Below are the minimum direct gap and effective hole mass of 6 sheets that contain hafnium. All values were calculated with PBE, using CP2K. Before these calculations, the structures were relaxed with PBE+D3(BJ).

```
crystal,form,minimum direct gap (eV),hole mass (mₑ)
ZrHf3Se4S4,2 layers,0.657,0.209
HfSn2Se6,2 layers,0.819,0.272
Hf2SnSe3S3,2 layers,0.891,0.226
ZrHf3Se7S,single layer,0.532,0.183
HfPt2S6,2 layers,1.319,2.657
ZrHf2S6,2 layers,1.215,0.259
```

In most cases, a crystal whose effective hole mass is larger also has a larger minimum direct gap. An exception: HfSn2Se6, with a larger effective hole mass than Hf2SnSe3S3 (0.272 mₑ against 0.226 mₑ), has a minimum direct gap of 0.819 eV, which is smaller than the 0.891 eV of Hf2SnSe3S3. In the table, HfPt2S6 has the largest minimum direct gap, at 1.319 eV, and ZrHf3Se7S has the smallest minimum direct gap, at 0.532 eV.